Crystals of three elements and their calculated volume per atom, density and effective electron mass

Calculated values of the volume per atom, density and effective electron mass are reported here for 12 crystals of three elements. All calculations used HSE06 as implemented in the unnamed code.

```
crystal      structure  volume per atom (Å³)  density (g/cm³)  electron mass (mₑ)
MgBeC     half-Heusler                 9.843              2.5                0.28
GdGa3O6             R3                10.724              7.2                0.30
HfTi3O8           Immm                10.860              5.7                1.00
YTaO4             P2/c                12.258              7.5                1.64
LuTaO4          Cmc2_1                13.094              8.9                1.57
BaReF6            R-3m                15.247              6.0                3.79
NiPbO2            Cmcm                16.825              7.4                0.67
Zn2SeS           P-4m2                21.516              4.7                0.16
Ga2AsP          P2_1/m                21.891              4.7                0.22
MgHgS2            P3m1                24.317              4.9                0.16
Zn2HgTe3            P1                27.851              7.1                0.08
MgCd3Se4         P-43m                28.309              5.0                0.14
```

Among the crystals listed, BaReF6 has the largest effective electron mass (3.79 mₑ) and Zn2HgTe3 the smallest (0.08 mₑ). A larger volume per atom is, for the most part, accompanied by a smaller effective electron mass. The tendency does not hold for BaReF6 compared with MgBeC. Although the volume per atom of BaReF6 is larger, 15.247 Å³ as opposed to 9.843 Å³, its effective electron mass of 3.79 mₑ is larger than the 0.28 mₑ of MgBeC.